Listed below are the density and mean nearest-neighbour distance of 14 crystals of space group Fddd, as calculated in the unnamed plane-wave code with HSE06. The mean atomic mass listed in the table is not a result of the calculations but follows directly from the chemical formula.

```
crystal  mean atomic mass (u)  density (g/cm³)  mean nearest-neighbour distance (Å)
Nb                      92.91            8.492                                2.704
NbSi2                   49.69            5.677                                2.534
V                       50.94            6.383                                2.382
SrN6                    24.52            2.675                                1.384
VSi2                    35.70            4.780                                2.439
In2Co                   96.19            8.917                                2.638
Ag2SeO4                 51.24            5.547                                1.850
TaSi2                   79.04            9.029                                2.526
WSi2                    80.00            9.992                                2.588
Ga2Ru                   80.17            9.546                                2.554
Mo                      95.95           10.153                                2.624
Ti                      47.87            4.631                                2.743
Al2Ru                   51.68            6.298                                2.560
TiSi2                   34.68            4.151                                2.521
```

Crystals with a higher mean atomic mass tend to have a higher density as well, although the relation is not strict. The tendency does not hold for In2Co and WSi2. The mean atomic mass is 96.19 u for In2Co and 80.00 u for WSi2, but the density of In2Co, 8.917 g/cm³, is lower than the 9.992 g/cm³ of WSi2. Since density is the mean atomic mass divided by the volume per atom, heavier atoms can be offset by a larger volume. This is the case for In2Co, whose volume per atom of 17.91 Å³ exceeds the 13.30 Å³ of WSi2, so that In2Co is the less dense crystal. The same irregularity appears for Nb relative to TaSi2. Here Nb has the higher mean atomic mass of the two, with 92.91 u against 79.04 u, and yet its density is lower, amounting to 8.492 g/cm³ as against 9.029 g/cm³ for TaSi2. The lower density of Nb compared with TaSi2 follows entirely from the space its atoms occupy. The volume per atom of Nb is 18.17 Å³, whereas that of TaSi2 is 14.54 Å³, and this difference outweighs the heavier atoms of Nb, since density equals mean atomic mass divided by volume per atom. Of the crystals in the table, Mo has the highest density (10.153 g/cm³) and SrN6 the lowest (2.675 g/cm³). In the sequence VSi2 4.780 g/cm³, NbSi2 5.677 g/cm³, TaSi2 9.029 g/cm³, where only one element changes down a group, each step brings a rise in the density.